Listed below are 6 oxygen-doped crystals with their maximum gap near the Fermi level and substitution energy, all calculated with PBE in ABINIT.

```
crystal    crystal structure                     defect  max. gap near the Fermi level (eV)  substitution energy (eV)
YScAlN3                 P3m1  O-doped, cell of 24 atoms                                0.42                    -2.807
Sc2InN3               I4/mmm  O-doped, cell of 30 atoms                                0.72                    -2.459
Hf3N4                  I-43d  O-doped, cell of 28 atoms                                1.18                    -1.752
Ge2SiN4               P2_1/m  O-doped, cell of 28 atoms                                1.87                    -0.241
Si5GeN8                   Pm  O-doped, cell of 28 atoms                                2.44                    -0.004
BaMgCl2F2                 Cm  O-doped, cell of 24 atoms                                3.22                     1.912
```

Without a single exception, the ranking by maximum gap near the Fermi level matches the ranking by substitution energy. Values of substitution energy range from -2.807 eV for O-doped YScAlN3 up to 1.912 eV for O-doped BaMgCl2F2. The defects are neutral, and their energies are for atoms exchanged with the pure elements.